Values of refractive indices for 8 crystals that contain barium are given below. They were computed with Quantum ESPRESSO 7.5 using LDA. The calculations use structures previously relaxed with PBE. Mean atomic masses are obtained from the formulas and are independent of the calculations.

| crystal | structure | mean atomic mass (u) | long-wavelength refractive index |
|---|---|---|---|
| BaTiO3 | cubic perovskite | 46.64 | 2.618 |
| BaTiO3 | P4mm | 46.64 | 2.428 |
| BaTiO3 | Amm2 | 46.64 | 2.372 |
| BaTiO3 | R3m | 46.64 | 2.362 |
| Ba2PbO4 | I4/mmm | 77.98 | 2.303 |
| BaIF | P4/nmm | 94.41 | 1.920 |
| Ba2IBrF2 | P4mm | 86.58 | 1.856 |
| BaBrF | P4/nmm | 78.74 | 1.810 |

A higher mean atomic mass mostly goes with a lower refractive index. BaIF and BaBrF do not follow this tendency. The mean atomic mass of BaIF is higher (94.41 u vs. 78.74 u), yet its refractive index is higher than that of BaBrF (1.920 vs. 1.810).